## Mean nearest-neighbour distance and formation energy of crystals of four elements

This table gives mean nearest-neighbour distance and formation energy for 16 crystals of four elements, all values calculated with MACE-MPA-0 in MACE 0.3.16.

```
crystal,mean nearest-neighbour distance (Å),formation energy (eV/atom)
CrMoC2S2 (P2/m),2.0535,0.50
Ga4InSb4As (R3m),2.6524,-0.15
GaIn3SbP3 (Pmm2),2.5447,-0.20
Mn2PbTe2Se (Imm2),2.7255,-0.24
Al7Pt3WMo (P312),2.6720,-0.44
Al2GaInP4 (Pm),2.4048,-0.45
Ga2Cu2TeS3 (C2),2.3595,-0.47
Al8CoNi4Cu (P2/m),2.4372,-0.54
RbK3Te4Se (Ima2),3.0908,-0.58
Lu5YAl2N2 (I4/mmm),2.5170,-0.99
Zr3Nb2Cr3N8 (Pm),2.1393,-1.01
TiAlBi2O6 (R-3),2.0459,-2.19
HfNbSi2O8 (P-4m2),1.8709,-2.57
BeAlGaO4 (P2_1/m),1.7286,-2.65
Y3Al4InO12 (R3),2.0061,-3.02
CaYAlO4 (I4mm),2.0044,-3.34
```

CaYAlO4 has the lowest formation energy (-3.34 eV/atom), and CrMoC2S2 the highest (0.50 eV/atom). Crystals with a higher formation energy generally have a larger mean nearest-neighbour distance. The tendency does not hold for CrMoC2S2 and RbK3Te4Se: the formation energy of CrMoC2S2 is higher (0.50 eV/atom against -0.58 eV/atom), while its mean nearest-neighbour distance is smaller (2.0535 Å against 3.0908 Å). The 5 crystals that contain oxygen have a mean formation energy of -2.75 eV/atom, the others one of -0.42 eV/atom.